# Mean nearest-neighbour distance and lattice parameter c in crystals of the CdI2 type from calculations

I calculated the mean nearest-neighbour distance and lattice parameter c of 15 crystals of the CdI2 type with PBE. The program used was SIESTA. The results are collected in the table. The calculations did not produce the mean atomic mass. It was worked out from the formula.

| crystal | mean atomic mass (u) | mean nearest-neighbour distance (Å) | c (Å) |
|---|---|---|---|
| V2N | 39 | 2.004 | 4.44 |
| ZnAl2 | 40 | 2.771 | 6.74 |
| Nb2N | 67 | 2.178 | 4.85 |
| Mo2N | 69 | 2.154 | 5.16 |
| Al2Tl | 86 | 2.966 | 7.74 |
| RhRu2 | 102 | 2.659 | 6.63 |
| Fe2Pt | 102 | 2.539 | 6.20 |
| Ta2C | 125 | 2.197 | 4.96 |
| Ta2N | 125 | 2.186 | 4.90 |
| W2N | 127 | 2.188 | 5.37 |
| IrRu2 | 131 | 2.675 | 6.64 |
| PtRu2 | 132 | 2.638 | 6.73 |
| Pd2Pt | 136 | 2.777 | 6.84 |
| TaRe2 | 184 | 2.731 | 2.78 |
| PtBi2 | 204 | 2.820 | 5.72 |

Al2Tl has a lattice parameter c of 7.74 Å. This is the largest lattice parameter c in the table. TaRe2 has the smallest lattice parameter c, at 2.78 Å. In most cases, a larger lattice parameter c goes with a larger mean nearest-neighbour distance.

One exception can be seen when W2N is compared with TaRe2. W2N has the larger lattice parameter c, 5.37 Å against 2.78 Å. But its mean nearest-neighbour distance is smaller, 2.188 Å against 2.731 Å. The series V2N 4.44 Å, Nb2N 4.85 Å, Ta2N 4.90 Å follows one group of the periodic table downward. The lattice parameter c becomes larger at every step.